# Calculated mean nearest-neighbour distance and longitudinal speed of sound for crystals of space group Pa-3

The table gives calculated values of the mean nearest-neighbour distance and longitudinal speed of sound for 15 crystals of space group Pa-3. The calculations were done in the unnamed plane-wave code with r2SCAN.

| crystal | mean nearest-neighbour distance (Å) | longitudinal speed of sound (km/s) |
|---|---|---|
| PdTe2 | 2.76 | 3.659 |
| PdSe2 | 2.47 | 3.933 |
| GeO2 | 1.92 | 8.704 |
| FeS2 | 2.19 | 8.309 |
| OsS2 | 2.28 | 6.610 |
| RuO2 | 1.98 | 8.259 |
| IrO2 | 2.00 | 6.468 |
| PtAs2 | 2.45 | 5.193 |
| HfO2 | 2.11 | 6.317 |
| PtSe2 | 2.55 | 4.217 |
| RuS2 | 2.24 | 7.650 |
| NiAs2 | 2.39 | 5.573 |
| MoP2 | 2.30 | 5.232 |
| RuTe2 | 2.67 | 5.137 |
| AlAs | 2.41 | 5.920 |

Crystals with a higher longitudinal speed of sound mostly have a smaller mean nearest-neighbour distance, although this is a tendency and not a strict rule. An exception is FeS2: its longitudinal speed of sound is higher than that of IrO2 (8.309 km/s against 6.468 km/s), yet its mean nearest-neighbour distance is larger (2.19 Å against 2.00 Å). PdTe2 has the largest mean nearest-neighbour distance in the table (2.76 Å), while the smallest mean nearest-neighbour distance belongs to GeO2 (1.92 Å).